The table lists density, formation energy and effective electron mass for 13 crystals that contain tin. All values are calculated with PBE+D3(BJ) in SIESTA 5.4.2.

<table>
<tr><th>crystal</th><th>structure</th><th>density (g/cm³)</th><th>formation energy (eV/atom)</th><th>electron mass (mₑ)</th></tr>
<tr><td>SiSnC2</td><td>P3m1</td><td>5.33</td><td>0.444</td><td>0.3</td></tr>
<tr><td>SiSnC2</td><td>P6_3mc</td><td>5.34</td><td>0.423</td><td>0.3</td></tr>
<tr><td>Si3SnC4</td><td>Pmm2</td><td>4.46</td><td>0.052</td><td>0.3</td></tr>
<tr><td>Si2GeSn3N8</td><td>Pm</td><td>5.08</td><td>-0.285</td><td>0.2</td></tr>
<tr><td>Sn3Se5S</td><td>R3</td><td>5.69</td><td>-0.428</td><td>0.3</td></tr>
<tr><td>SnS2</td><td>Fd-3m</td><td>4.30</td><td>-0.578</td><td>0.4</td></tr>
<tr><td>Mg2Zn3SnSe3S3</td><td>P31m</td><td>4.06</td><td>-0.823</td><td>0.5</td></tr>
<tr><td>Zn2Cd2GeSnO8</td><td>Pmm2</td><td>6.30</td><td>-1.429</td><td>0.1</td></tr>
<tr><td>MgZn2SnO4</td><td>C2/m</td><td>5.93</td><td>-1.569</td><td>0.7</td></tr>
<tr><td>Mg2SnH2O5</td><td>Imm2</td><td>2.94</td><td>-1.754</td><td>0.5</td></tr>
<tr><td>KBaNaSnO4</td><td>P-1</td><td>4.76</td><td>-1.929</td><td>0.3</td></tr>
<tr><td>BaSr2Sn3O9</td><td>P-3m1</td><td>6.35</td><td>-2.265</td><td>0.1</td></tr>
<tr><td>Ba2SrSn3O9</td><td>P-3m1</td><td>6.63</td><td>-2.277</td><td>0.1</td></tr>
</table>

Effective electron mass tends to fall as density rises in this table. MgZn2SnO4 and Si3SnC4 go against this. MgZn2SnO4 has the higher density (5.93 g/cm³ against 4.46 g/cm³) but a larger effective electron mass (0.7 mₑ against 0.3 mₑ).

The tendency also fails for Sn3Se5S and Si2GeSn3N8: with a higher density than Si2GeSn3N8 (5.69 g/cm³ against 5.08 g/cm³), Sn3Se5S still has a larger effective electron mass (0.3 mₑ against 0.2 mₑ). Averaged over the 3 crystals that contain magnesium, density is 4.31 g/cm³. The remaining crystals average 5.42 g/cm³. Density is highest for Ba2SrSn3O9 (6.63 g/cm³) and lowest for Mg2SnH2O5 (2.94 g/cm³). These calculations do not show whether all of these crystals can be made. Some exist only on paper.